Crystals of the WC type: lattice parameter a and density

This table collects lattice parameter a and density for 13 crystals of the WC type, each calculated with optB88-vdW in CP2K.

```
crystal  a (Å)  density (g/cm³)
IrRu      2.74             17.1
PtRu      2.78             16.5
WN        2.86             15.9
WC        2.92             15.5
TaC       3.05             13.8
WSi       3.17             11.6
TaP       3.33             11.0
LuTe      4.02              9.0
ZrTe      3.83              7.3
NbS       3.32              6.5
ZrS       3.46              5.6
VS        3.16              5.2
GaP       3.65              4.5
```

Crystals with a larger lattice parameter a mostly have a lower density. LuTe and VS go against this: LuTe has the larger lattice parameter a of the two (4.02 Å against 3.16 Å), yet its density is higher, 9.0 g/cm³ against 5.2 g/cm³. Similar lattice parameters a (3.17 Å for WSi, 3.16 Å for VS) do not bring similar densities here: 11.6 g/cm³ against 5.2 g/cm³. Split by whether they contain tungsten, the crystals differ in mean lattice parameter a: 2.98 Å for those 3, 3.33 Å for the others. LuTe and IrRu mark the two ends of the range in lattice parameter a, with 4.02 Å and 2.74 Å.